## Calculation of effective electron mass, layer spacing and mean nearest-neighbour distance for sheets that contain selenium

In the table, calculated values of the effective electron mass, layer spacing and mean nearest-neighbour distance are given for 6 sheets that contain selenium. The calculations were performed with VASP 6.6.1 at the r2SCAN+D3(BJ) level.

```
crystal	form	electron mass (mₑ)	layer spacing (Å)	mean nearest-neighbour distance (Å)
Ga4SeS3	2 layers	0.2	7.8710	2.347
Ga2SeS	3 layers	0.4	7.9075	2.393
W2Se3S	2 layers	0.4	6.4957	2.468
GaIn3Se3S	2 layers	0.2	8.3487	2.536
ZrSeS	3 layers	0.5	6.0291	2.606
Bi2Se3	2 layers	0.1	9.8107	2.895
```

Of all entries, Bi2Se3 has the largest layer spacing and ZrSeS the smallest, with 9.8107 Å and 6.0291 Å respectively. A larger effective electron mass is, in most cases, accompanied by a smaller layer spacing. Ga2SeS goes against this: its effective electron mass is larger than that of Ga4SeS3 (0.4 mₑ against 0.2 mₑ), yet its layer spacing is larger (7.9075 Å against 7.8710 Å).